### Crystals of two elements and their calculated Fermi velocity, mean nearest-neighbour distance, minimum optical phonon frequency and maximum zone-centre phonon frequency without LO shift

This table reports calculated Fermi velocity, mean nearest-neighbour distance, minimum optical phonon frequency and maximum zone-centre phonon frequency without LO shift for 10 crystals of two elements. The calculations used PBEsol in SIESTA.

| crystal | mean Fermi velocity (×10⁵ m/s) | mean nearest-neighbour distance (Å) | min. optical phonon at Γ (cm⁻¹) | max. phonon at Γ, no LO shift (cm⁻¹) |
|---|---|---|---|---|
| PtBi (NiAs type) | 8.986 | 2.81 | 76.4 | 175.5 |
| NbGe2 (I4/mmm) | 6.890 | 2.76 | 172.4 | 223.0 |
| TaNb (P4/mmm) | 5.733 | 2.73 | 118.0 | 194.8 |
| HfMo (Cmmm) | 5.548 | 2.76 | 110.2 | 178.7 |
| Cu3Pt (Cu3Au type) | 5.397 | 2.59 | 143.7 | 245.8 |
| Hf2Au (I4/mmm) | 5.052 | 2.94 | 94.8 | 170.8 |
| AgMo3 (P4/mmm) | 3.453 | 2.71 | 149.5 | 258.3 |
| VGa (Cmcm) | 2.946 | 2.51 | 44.9 | 319.3 |
| CuRh3 (Pmmm) | 2.842 | 2.62 | 138.1 | 253.0 |
| TiCu (NiAs type) | 1.598 | 2.44 | 122.9 | 333.1 |

For the majority of entries, a higher Fermi velocity is accompanied by a lower maximum zone-centre phonon frequency without LO shift. The tendency does not hold for NbGe2 relative to Hf2Au: with 6.890 ×10⁵ m/s against 5.052 ×10⁵ m/s, NbGe2 has the higher Fermi velocity, but its maximum zone-centre phonon frequency without LO shift of 223.0 cm⁻¹ is higher than that of Hf2Au, 170.8 cm⁻¹.